Distance to the site's neighbours and substitution energy calculated for gallium-doped crystals

The distance to the site's neighbours and substitution energy of 14 gallium-doped crystals, calculated at the PET-OMat-S level with UPET 0.3.1, are listed in the table.

\begin{tabular}{lrrrr}
\hline
crystal & crystal structure & defect & mean distance to neighbours (Å) & substitution energy (eV) \\
\hline
AlFeCo2 & Heusler & Ga-doped, cell of 32 atoms & 2.49 & -0.17 \\
Zn2HgTe2Se & Cm & Ga-doped, +4.5\% biaxial strain in the (10-10) plane, cell of 24 atoms & 2.62 & -0.17 \\
InSb & wurtzite & Ga-doped, cell of 36 atoms & 2.74 & 0.03 \\
SiGe3 & P-4m2 & Ga-doped, cell of 64 atoms & 2.46 & 0.06 \\
Pd2Si & antifluorite & Ga-doped, cell of 24 atoms & 2.55 & 0.13 \\
Si3Ge7 & R3m & Ga-doped, cell of 30 atoms & 2.46 & 0.21 \\
SiGe & P3m1 & Ga-doped, cell of 36 atoms & 2.44 & 0.30 \\
BaGeB2O6 & R-3 & Ga-doped, cell of 70 atoms & 2.01 & 0.35 \\
Al5In3P8 & Cm & Ga-doped, cell of 32 atoms & 2.40 & 0.45 \\
W4Si7Ge & Amm2 & Ga-doped, cell of 24 atoms & 2.67 & 0.57 \\
Ti10Si3Ge3 & P-62m & Ga-doped, cell of 32 atoms & 2.78 & 0.96 \\
ThIr & Cmcm & Ga-doped, cell of 24 atoms & 3.08 & 1.04 \\
NbB & Cmcm & Ga-doped, cell of 28 atoms & 2.13 & 2.49 \\
FeNiB2 & Amm2 & Ga-doped, cell of 24 atoms & 2.30 & 2.55 \\
\hline
\end{tabular}

The distances to the site's neighbours are not ordered in any evident manner by the substitution energies. A mean distance to the site's neighbours of 2.15 Å is found for the 3 crystals that contain boron, and of 2.61 Å for the others. Neutral defects are considered, with energies referenced to the pure elements as the source and sink of atoms.